# Summary of work function and density of states near the Fermi level for films with (100) faces

This table holds calculated work function and density of states near the Fermi level for 8 films with (100) faces, obtained with PBE+D3(BJ) in VASP. All structures had first been relaxed with PBEsol.

```
crystal         crystal structure             film  work function (eV)  DOS within 0.2 eV of the Fermi level (states/eV per atom)
CuSe2(100)                   Pnnm            9.9 Å               4.947                                                        0.6
InAgSe2(100)               P4/nmm            5.9 Å               4.708                                                        0.6
Ga2BSb2As(100)               Imm2            5.9 Å               4.680                                                        0.2
ZnAl4Cu(100)                 I422           12.2 Å               4.325                                                        0.4
AuSn2Sb2(100)                Aea2           13.1 Å               4.178                                                        0.4
SiSn(100)                    Pmma  8.5 Å, H-capped               4.077                                                        0.0
Ba3Al2Si2(100)               Immm           10.6 Å               2.954                                                        0.9
BaSrSi4(100)                I-4m2            9.0 Å               2.938                                                        0.4
```

No clear relation between work function and density of states near the Fermi level showed up in this table. Ba3Al2Si2(100) (2.954 eV) and BaSrSi4(100) (2.938 eV) were close in work function but far apart in density of states near the Fermi level, at 0.9 states/eV per atom and 0.4 states/eV per atom. Ba3Al2Si2(100) had the highest density of states near the Fermi level, 0.9 states/eV per atom, and SiSn(100) the lowest, 0.0 states/eV per atom.